## Volume per atom, bulk modulus, elastic constant C11 and minimum optical phonon frequency of crystals that contain potassium

For 7 crystals that contain potassium, the volume per atom, bulk modulus, elastic constant C11 and minimum optical phonon frequency given here were calculated with PET-MAD-S 1.6, using UPET.

| crystal | structure | volume per atom (Å³) | bulk modulus (GPa) | C11 (GPa) | min. optical phonon at Γ (cm⁻¹) |
|---|---|---|---|---|---|
| K6BiSb | P-6m2 | 44.2 | 12.45 | 25.17 | 35.8 |
| K5AgTe3 | P-62m | 43.8 | 10.62 | 24.65 | 34.1 |
| K2PbBr6 | P4/mnc | 34.1 | 13.53 | 21.87 | 15.3 |
| KInSn | half-Heusler | 33.6 | 26.39 | 53.67 | 118.2 |
| K2ZrWS6 | P4/mmm | 23.3 | 78.80 | 175.32 | −150.0 |
| K2PdF4 | P4/mmm | 18.1 | 25.32 | 49.99 | 112.5 |
| K2ZrWO6 | P4/mmm | 13.3 | 159.26 | 391.20 | −247.2 |

Crystals with a higher elastic constant C11 tend, on the whole, to have a higher bulk modulus as well. One departure from this pattern concerns K6BiSb and K2PbBr6. The elastic constant C11 of K6BiSb is higher (25.17 GPa against 21.87 GPa), while its bulk modulus is lower (12.45 GPa against 13.53 GPa). With 159.26 GPa, K2ZrWO6 shows the highest bulk modulus of the set, while K5AgTe3, with 10.62 GPa, shows the lowest. In the table below, a negative frequency denotes an imaginary mode. Its presence indicates that the structure is not stable in this form.